Table of ionisation energy, mean nearest-neighbour distance, minimum direct gap and electron affinity for films that contain antimony

The table covers 15 films that contain antimony. Each row gives the ionisation energy, mean nearest-neighbour distance, minimum direct gap and electron affinity as calculated with PBEsol in VASP.

| crystal | crystal structure | film | ionisation energy (eV) | mean nearest-neighbour distance (Å) | minimum direct gap (eV) | electron affinity (eV) |
|---|---|---|---|---|---|---|
| NaSbTe2(11-20) | R-3m | 6.5 Å | 4.36 | 3.041 | 0.2 | 4.189 |
| Ga2BiSb(110) | – | 9 Å, Sb at the surface | 4.42 | 2.684 | 0.3 | 4.170 |
| Co2SbAsSe2(001) | P2_1 | 17.4 Å | 4.80 | 2.350 | 0.3 | 4.572 |
| BaSbBr(010) | Fdd2 | 7.7 Å | 3.24 | 2.980 | 0.3 | 2.994 |
| AlIn4Sb3As2(010) | Cm | 6.7 Å | 4.81 | 2.630 | 0.5 | 4.610 |
| Al5Sb2P3(100) | I-4m2 | 8.1 Å | 4.92 | 2.410 | 0.8 | 4.374 |
| Ca4Sb2Se(11-20) | P-6m2 | 12.4 Å | 3.65 | 2.909 | 0.9 | 2.772 |
| InAlSb2(11-20) | P3m1 | 6.7 Å | 4.98 | 2.702 | 0.9 | 4.517 |
| AlIn4Sb5(11-20) | R3m | 9.1 Å | 4.66 | 2.770 | 0.9 | 3.932 |
| GaInSb2(100) | Pmn2_1 | 8.9 Å | 4.80 | 2.679 | 1.1 | 3.853 |
| Al3Ga2SbAs4(11-20) | R3m | 8.2 Å | 5.08 | 2.464 | 1.2 | 4.240 |
| In5BiSb4(11-20) | R3m | 4.6 Å | 4.72 | 2.798 | 1.3 | 3.753 |
| Ga3Sb2As(11-20) | P3m1 | 4.2 Å | 4.96 | 2.508 | 1.3 | 3.888 |
| CaZn2SbAs(11-20) | P3m1 | 4.3 Å | 4.63 | 2.591 | 1.6 | 3.133 |
| Si4SbN3O2(110) | – | 9 Å, Sb at the surface | 4.98 | 1.752 | 1.7 | 4.320 |

The extremes of the mean nearest-neighbour distance are NaSbTe2(11-20) at 3.041 Å and Si4SbN3O2(110) at 1.752 Å. The mean nearest-neighbour distance and the ionisation energy tend to move in opposite directions in this table. InAlSb2(11-20) has a larger mean nearest-neighbour distance than Co2SbAsSe2(001) (2.702 Å vs. 2.350 Å), yet the ionisation energy of InAlSb2(11-20) is higher: 4.98 eV vs. 4.80 eV.